The table lists the maximum gap near the Fermi level and substitution energy of 10 aluminium-doped crystals, calculated with PBEsol in GPAW 26.7.0.

| crystal | crystal structure | defect | max. gap near the Fermi level (eV) | substitution energy (eV) |
|---|---|---|---|---|
| SnSiO4 | Cmmm | Al-doped, cell of 24 atoms | 2.3 | 0.721 |
| Nb4Co4Sn3Pb | P-43m | Al-doped, cell of 24 atoms | 0.9 | 0.710 |
| MgZnSn2O6 | R3 | Al-doped, cell of 40 atoms | 1.8 | −2.240 |
| La2Ti2O7 | Fd-3m | Al-doped, cell of 44 atoms | 3.0 | 3.328 |
| SiGe | I-4m2 | Al-doped, cell of 30 atoms | 0.4 | 0.640 |
| SiC | P6_3mc | Al-doped, cell of 32 atoms | 1.9 | 1.790 |
| Si | diamond | Al-doped, cell of 32 atoms | 0.4 | 0.882 |
| Cu2ZnSnSe4 | I-42m | Al-doped, cell of 32 atoms | 0.3 | −0.242 |
| ZnSe | zinc blende | Al-doped, cell of 32 atoms | 1.2 | 1.036 |
| Mg3Se2S | Imm2 | Al-doped, cell of 30 atoms | 2.5 | 2.034 |

Al-doped La2Ti2O7 and Al-doped MgZnSn2O6 mark the two ends of the substitution energy range, at 3.328 eV and −2.240 eV respectively. A higher substitution energy is, for most entries, accompanied by a larger maximum gap near the Fermi level. Compared with Al-doped MgZnSn2O6, Al-doped Si combines a higher substitution energy (0.882 eV versus −2.240 eV) with a smaller maximum gap near the Fermi level (0.4 eV versus 1.8 eV), contrary to the tendency stated above. Likewise, Al-doped ZnSe combines a higher substitution energy than Al-doped SnSiO4 (1.036 eV versus 0.721 eV) with a smaller maximum gap near the Fermi level (1.2 eV versus 2.3 eV). Al-doped SnSiO4 and Al-doped Nb4Co4Sn3Pb have nearly the same substitution energy (0.721 eV and 0.710 eV) but clearly different maximum gaps near the Fermi level (2.3 eV and 0.9 eV).

The defects are neutral, and their energies refer to atoms exchanged with the pure elements.